The table below lists the volume per atom and density of 13 crystals that contain silicon, all calculated with MACE-MPA-0 in MACE.

\begin{tabular}{lrrr}
\hline
crystal & structure & volume per atom (Å³) & density (g/cm³) \\
\hline
BaZrAl4Si4 & P2/m & 20.878 & 3.57 \\
Zr3HfSi4S4 & I4mm & 16.727 & 5.73 \\
SiSn2Pb & Pmm2 & 32.639 & 6.01 \\
NiRuSi2 & Pmn2\_1 & 13.062 & 6.86 \\
Zr2TiTaSi4 & Pmm2 & 16.687 & 6.51 \\
Si3As4 & Fd-3m & 20.488 & 4.45 \\
ZrHfSiO6 & P3m1 & 10.098 & 7.20 \\
Si3GeO8 & P-4 & 15.948 & 2.47 \\
Hf3SiO8 & P-4m2 & 10.852 & 8.82 \\
PdIrSiGe & Pm & 15.405 & 10.76 \\
VWSi4 & C2/m & 13.178 & 7.29 \\
Hf2SiN4 & spinel & 11.550 & 9.06 \\
CaSi & NiAs type & 24.949 & 2.27 \\
\hline
\end{tabular}

Where the density is higher, the volume per atom is usually smaller. SiSn2Pb and Si3GeO8 do not fit the pattern. The density of SiSn2Pb, 6.01 g/cm³, is higher than that of Si3GeO8, 2.47 g/cm³, but its volume per atom is larger: 32.639 Å³ versus 15.948 Å³. Density is mean atomic mass over volume per atom. For SiSn2Pb the mass term wins: its atoms average 118.18 u against 23.74 u for Si3GeO8, which more than makes up for its larger volume per atom and makes it the denser of the two. PdIrSiGe and ZrHfSiO6 also go against the trend: PdIrSiGe has the higher density, 10.76 g/cm³ against 7.20 g/cm³, yet its volume per atom is larger than that of ZrHfSiO6, 15.405 Å³ against 10.098 Å³. PdIrSiGe is the denser of the two even though its atoms take up more room. The reason is that its atoms are heavier on average, 99.84 u against 43.75 u for ZrHfSiO6. Density is mean atomic mass divided by volume per atom, so the heavier atoms outweigh the larger volume. A mean volume per atom of 12.307 Å³ for the 4 crystals that contain hafnium stands against 19.248 Å³ for all the others.